Calculated net spin moment per atom, volume per atom and density of crystals of three elements

Below are 8 crystals of three elements. Their net spin moment per atom, volume per atom and density were calculated with vdW-DF-cx. The program was SIESTA 5.4.2. The mean atomic mass comes from the formula alone. No calculation was needed for it.

```
crystal      structure  net moment per atom (μB)  volume per atom (Å³)  mean atomic mass (u)  density (g/cm³)
RuPbSe4           Cmmm                      0.00                26.656                104.03             6.48
TiIn3O6             R3                      0.00                12.570                 48.83             6.45
FeCuO2            C2/m                      0.00                10.959                 37.85             5.73
ReMoSe4          P-6m2                      0.05                19.962                 99.67             8.29
TlCuF4            R-3m                      0.07                13.238                 57.32             7.19
MnBi2Te4          R-3m                      0.71                31.695                140.47             7.36
Li2IrO3           C2/m                      0.17                12.911                 42.35             5.45
CoNiSi    half-Heusler                      0.39                12.574                 48.57             6.41
```

The highest density in the table belongs to ReMoSe4, at 8.29 g/cm³. The lowest belongs to Li2IrO3, at 5.45 g/cm³. Crystals with a higher mean atomic mass mostly have a higher density as well. Not every pair follows the trend. For RuPbSe4, the mean atomic mass is 104.03 u and the density is 6.48 g/cm³. For ReMoSe4, they are 99.67 u and 8.29 g/cm³. So RuPbSe4 has the higher mean atomic mass but the lower density. Compare RuPbSe4 with ReMoSe4. RuPbSe4 has the heavier atoms. But its volume per atom is 26.656 Å³, while that of ReMoSe4 is 19.962 Å³. Because density is mass over volume, the larger volume makes RuPbSe4 the less dense crystal. Group the crystals by whether they contain oxygen. There are 3 that do, with a mean density of 5.88 g/cm³. The others have a mean density of 7.15 g/cm³.